## Computed mean nearest-neighbour distance, density and minimum direct gap of crystals that contain sodium

The table lists the mean nearest-neighbour distance, density and minimum direct gap of 15 crystals that contain sodium, calculated with HSE06 in VASP.

```
crystal             structure  mean nearest-neighbour distance (Å)  density (g/cm³)  minimum direct gap (eV)
Na2CO3               P6_3/mcm                                1.668             2.67                     6.82
NaCdF3       cubic perovskite                                2.378             3.77                     6.47
Na2InH4ClO4            P4/nmm                                1.411             2.72                     5.20
Na2InH4O4F             P4/nmm                                1.360             2.71                     5.13
NaNbO3                   P4mm                                2.020             4.41                     4.08
Na3TeF                  Pm-3m                                2.540             3.47                     3.40
NaSr2AuO4              P4/mmm                                2.194             6.43                     3.17
NaInS2                  I-42d                                2.545             3.12                     3.12
Na2AlGaTe4                 Pc                                2.741             3.97                     2.58
Na3PSe4                 I-43m                                2.505             3.51                     2.21
NaBeAs               P6_3/mmc                                2.510             3.16                     2.12
NaBeSb               P6_3/mmc                                2.709             3.68                     2.12
Na3SbSe4                I-43m                                2.704             3.98                     2.09
NaAsSe2                   R3m                                2.777             4.59                     1.79
CsNa2As               Heusler                                3.344             3.66                     1.19
```

Crystals with a larger minimum direct gap mostly have a smaller mean nearest-neighbour distance. One exception is Na2AlGaTe4 compared with NaBeAs. Its minimum direct gap is larger (2.58 eV against 2.12 eV), while its mean nearest-neighbour distance is larger (2.741 Å against 2.510 Å). We see a further exception in Na2CO3 versus Na2InH4O4F. The minimum direct gap of Na2CO3 is larger (6.82 eV against 5.13 eV for Na2InH4O4F), and still the mean nearest-neighbour distance of Na2CO3 is larger, at 1.668 Å against 1.360 Å. The minimum direct gap ranges from 1.19 eV for CsNa2As up to 6.82 eV for Na2CO3. Splitting the table, the 5 crystals that contain oxygen give a mean minimum direct gap of 4.88 eV, the remaining ones 2.71 eV.